Calculated maximum zone-centre phonon frequency without LO shift, bulk modulus and volume per atom are tabulated for 9 crystals of space group P4/mmm. Calculations were done with PBEsol in SIESTA. Mean atomic masses are taken from the formulas, not from the calculations.

```
crystal   max. phonon at Γ, no LO shift (cm⁻¹)  bulk modulus (GPa)  volume per atom (Å³)  mean atomic mass (u)
TaCo2Rh                                    264                 283                 12.53                   100
Sr5AlIn4                                   181                  33                 31.99                    92
CuAg                                       226                 142                 14.11                    86
MgZnSe2                                    244                  72                 19.84                    62
YInN2                                      462                 164                 13.70                    58
Li2GaPTe                                   440                  42                 19.98                    48
YGaN2                                      541                 164                 12.59                    47
CuGePF                                     405                  96                 14.52                    47
YAlN2                                      607                 186                 12.01                    36
```

A higher bulk modulus mostly goes with a smaller volume per atom here. The trend is not followed by TaCo2Rh and YAlN2. The bulk modulus of TaCo2Rh is higher (283 GPa, against 186 GPa for YAlN2), while the volume per atom of TaCo2Rh, at 12.53 Å³, is larger than the 12.01 Å³ of YAlN2. At 283 GPa, the bulk modulus of TaCo2Rh is the highest in the table. The lowest is that of Sr5AlIn4, at 33 GPa.